## Table of density, minimum direct gap and volume per atom for crystals of three elements

The table holds the density, minimum direct gap and volume per atom of 15 crystals of three elements. All values are my own calculations with r2SCAN, run in the unnamed code.

```
crystal   structure  density (g/cm³)  minimum direct gap (eV)  volume per atom (Å³)
Be3HgO4       I-42m            6.743                      2.3                 8.977
Mg4TeSe3      Pm-3m            4.348                      1.9                22.042
ZrGe3O8        Cmmm            5.930                      2.7                10.200
LuAlO3          R32            7.568                      5.0                10.968
Ba3BiP        P-6m2            4.355                      0.9                49.711
AlBiO3       I4/mcm            8.810                      2.2                10.704
ZrSn3C4       P-43m            6.323                      2.5                16.262
VAg3O4        I-42m            6.002                      1.1                15.167
YIn4N5         C2/m            7.877                      1.0                13.032
K2Na3Br5     I4/mmm            2.967                      4.8                30.594
TiGe3O8        Immm            5.673                      2.2                 9.605
Al6GaP7          Cm            2.592                      2.2                20.518
ScTaO4       Pmn2_1            4.122                      4.8                19.466
Ca3SiTe       P-6m2            3.027                      0.7                30.268
Al3Ga5N8       P3m1            5.104                      3.0                11.014
```

There is a tendency for the volume per atom to be smaller in crystals whose density is higher, but it does not hold for every pair. An exception I find is YIn4N5, whose density (7.877 g/cm³) is higher than that of TiGe3O8 (5.673 g/cm³) while its volume per atom (13.032 Å³) is larger than that of TiGe3O8 (9.605 Å³).

I find YIn4N5 denser than TiGe3O8 even though its volume per atom is larger. This comes from the mean atomic mass, which is 61.82 u for YIn4N5 and 32.81 u for TiGe3O8. Averaged over the 7 crystals that contain oxygen, the density is 6.407 g/cm³. For the rest it is 4.574 g/cm³. Mg4TeSe3 and Ba3BiP are almost equal in density, at 4.348 g/cm³ and 4.355 g/cm³. Their volumes per atom, 22.042 Å³ and 49.711 Å³, are not.